Calculated values of density of states near the Fermi level, work function and surface energy for 13 films with (001) faces that contain silicon are collected in the table. The calculations used PBEsol in GPAW 26.7.0.

<table>
<tr><th>crystal</th><th>crystal structure</th><th>film</th><th>DOS within 0.2 eV of the Fermi level (states/eV per atom)</th><th>work function (eV)</th><th>surface energy (J/m²)</th></tr>
<tr><td>ZrTiSi4(001)</td><td>C2/m</td><td>21.7 Å</td><td>0.222</td><td>4.24</td><td>1.668</td></tr>
<tr><td>CoNiSi4(001)</td><td>C2/m</td><td>19.3 Å</td><td>0.286</td><td>5.09</td><td>2.017</td></tr>
<tr><td>Si(001)</td><td>I4_1/amd</td><td>16.5 Å</td><td>0.375</td><td>4.38</td><td>1.177</td></tr>
<tr><td>PdSi(001)</td><td>Pnma</td><td>6.1 Å</td><td>0.455</td><td>4.59</td><td>1.786</td></tr>
<tr><td>HfMo2Si6(001)</td><td>C222</td><td>6.5 Å</td><td>0.528</td><td>4.25</td><td>2.297</td></tr>
<tr><td>TiSi2(001)</td><td>Fddd</td><td>12.7 Å</td><td>0.562</td><td>3.72</td><td>2.122</td></tr>
<tr><td>MnSi(001)</td><td>P2_13</td><td>8.9 Å</td><td>0.567</td><td>4.35</td><td>2.465</td></tr>
<tr><td>ReSi(001)</td><td>P2_13</td><td>9.5 Å</td><td>0.602</td><td>4.61</td><td>2.702</td></tr>
<tr><td>Ta3Si2Ge4(001)</td><td>C222</td><td>13.4 Å</td><td>0.659</td><td>4.39</td><td>2.004</td></tr>
<tr><td>ZrSi(001)</td><td>Pnma</td><td>10.6 Å</td><td>0.692</td><td>3.94</td><td>2.533</td></tr>
<tr><td>NbPdSi(001)</td><td>Pnma</td><td>3.7 Å</td><td>0.733</td><td>4.28</td><td>2.360</td></tr>
<tr><td>TiNiSi(001)</td><td>Pnma</td><td>10.4 Å</td><td>0.826</td><td>4.00</td><td>2.915</td></tr>
<tr><td>CoNiSi(001)</td><td>Pnma</td><td>10.5 Å</td><td>0.949</td><td>4.74</td><td>2.501</td></tr>
</table>

The density of states near the Fermi level and the surface energy tend to rise together: a crystal whose density of states near the Fermi level is higher usually has a higher surface energy. Against the trend, the surface energy of Ta3Si2Ge4(001) (2.004 J/m²) is lower than that of HfMo2Si6(001) (2.297 J/m²), even though the density of states near the Fermi level of Ta3Si2Ge4(001) is higher, 0.659 states/eV per atom against 0.528 states/eV per atom. TiNiSi(001) shows the highest surface energy here (2.915 J/m²), Si(001) the lowest (1.177 J/m²).